## Defect formation energy, maximum shift of a host atom and outward shift of the neighbours across a set of germanium vacancies in crystals that contain germanium

For this report, 10 germanium vacancies in crystals that contain germanium were studied. Their defect formation energy, maximum shift of a host atom and outward shift of the neighbours, as calculated with LDA in CP2K, are shown in the table.

```json
[
  {"crystal": "ZnGeP2", "crystal structure": "I-42d", "defect": "Ge vacancy, cell of 31 atoms", "defect formation energy (eV)": 4.1, "max. shift of a host atom (Å)": 0.213, "mean outward shift of neighbours (Å)": -0.211},
  {"crystal": "Si3Ge5", "crystal structure": "P3m1", "defect": "Ge vacancy (site 5 of 5), cell of 31 atoms", "defect formation energy (eV)": 3.2, "max. shift of a host atom (Å)": 0.308, "mean outward shift of neighbours (Å)": -0.181},
  {"crystal": "SiGe", "crystal structure": "Imm2", "defect": "Ge vacancy (next to 3 Ge and 1 Si), cell of 31 atoms", "defect formation energy (eV)": 2.8, "max. shift of a host atom (Å)": 0.325, "mean outward shift of neighbours (Å)": -0.221},
  {"crystal": "Si2Ge", "crystal structure": "C2/m", "defect": "Ge vacancy, −3% biaxial strain in the (001) plane, cell of 35 atoms", "defect formation energy (eV)": 3.1, "max. shift of a host atom (Å)": 0.453, "mean outward shift of neighbours (Å)": -0.338},
  {"crystal": "Ge", "crystal structure": "P6_3/mmc", "defect": "Ge vacancy, +1.2% biaxial strain in the (0001) plane, cell of 35 atoms", "defect formation energy (eV)": 2.5, "max. shift of a host atom (Å)": 0.456, "mean outward shift of neighbours (Å)": -0.219},
  {"crystal": "Ge7Sn", "crystal structure": "Pmn2_1", "defect": "Ge vacancy (site 6 of 7), cell of 31 atoms", "defect formation energy (eV)": 2.2, "max. shift of a host atom (Å)": 0.473, "mean outward shift of neighbours (Å)": -0.266},
  {"crystal": "Ge2SnTe2Se", "crystal structure": "P3m1", "defect": "Ge vacancy (next to 3 Se and 3 Te), cell of 23 atoms", "defect formation energy (eV)": 0.5, "max. shift of a host atom (Å)": 0.480, "mean outward shift of neighbours (Å)": 0.003},
  {"crystal": "Si3Ge", "crystal structure": "Pmn2_1", "defect": "Ge vacancy, cell of 31 atoms", "defect formation energy (eV)": 3.7, "max. shift of a host atom (Å)": 0.514, "mean outward shift of neighbours (Å)": -0.350},
  {"crystal": "Si7Ge3", "crystal structure": "C2", "defect": "Ge vacancy (site 2 of 2), cell of 39 atoms", "defect formation energy (eV)": 3.6, "max. shift of a host atom (Å)": 0.515, "mean outward shift of neighbours (Å)": -0.392},
  {"crystal": "SiGe7", "crystal structure": "R3", "defect": "Ge vacancy (site 2 of 3), cell of 31 atoms", "defect formation energy (eV)": 1.4, "max. shift of a host atom (Å)": 0.920, "mean outward shift of neighbours (Å)": -0.394}
]
```

Looking at the maximum shift of a host atom, the two ends of the range are the Ge vacancy in SiGe7 with 0.920 Å and the Ge vacancy in ZnGeP2 with 0.213 Å. The outward shift of the neighbours and the maximum shift of a host atom tend to move in opposite directions, so a larger outward shift of the neighbours usually comes with a smaller maximum shift of a host atom. The Ge vacancy in Ge2SnTe2Se departs from this tendency: its outward shift of the neighbours is larger than that of the Ge vacancy in SiGe (0.003 Å against −0.221 Å), yet its maximum shift of a host atom is larger (0.480 Å against 0.325 Å). Here the defects carry no charge, and the energies assume that atoms are exchanged with the pure elements.